Each row is one of 11 crystals that contain indium. The volume per atom, Poisson's ratio, transverse speed of sound and longitudinal speed of sound come from calculations with SevenNet-l3i5. The program was SevenNet.

| crystal | volume per atom (Å³) | Poisson's ratio | transverse speed of sound (km/s) | longitudinal speed of sound (km/s) |
|---|---|---|---|---|
| ScAlGaInO6 (R3) | 10.91 | 0.305 | 3.919 | 7.4 |
| Ga3In2N5 (C2) | 13.38 | 0.302 | 3.314 | 6.2 |
| GaInAg2O4 (P2/m) | 13.98 | 0.372 | 2.188 | 4.8 |
| LiMg2In2Ni3 (P-4m2) | 15.31 | 0.379 | 1.930 | 4.4 |
| InPd (CsCl type) | 18.12 | 0.469 | 0.851 | 3.5 |
| Ga3In2P5 (C2) | 22.95 | 0.251 | 2.958 | 5.1 |
| Ga3In2As5 (C2) | 26.04 | 0.286 | 2.272 | 4.1 |
| GaInAs2 (P3m1) | 26.78 | 0.289 | 2.178 | 4.0 |
| AlGaIn4As5P (Cm) | 27.05 | 0.295 | 2.297 | 4.3 |
| Ga3In2Sb5 (C2) | 32.30 | 0.284 | 1.706 | 3.1 |
| GaIn3Sb4 (P-43m) | 34.89 | 0.332 | 1.576 | 3.1 |

On the whole, a crystal with a higher transverse speed of sound also has a higher longitudinal speed of sound. This is a tendency, not a law. Ga3In2As5 is an exception. Its transverse speed of sound is higher than that of LiMg2In2Ni3 (2.272 km/s against 1.930 km/s). Yet its longitudinal speed of sound is lower: 4.1 km/s against 4.4 km/s.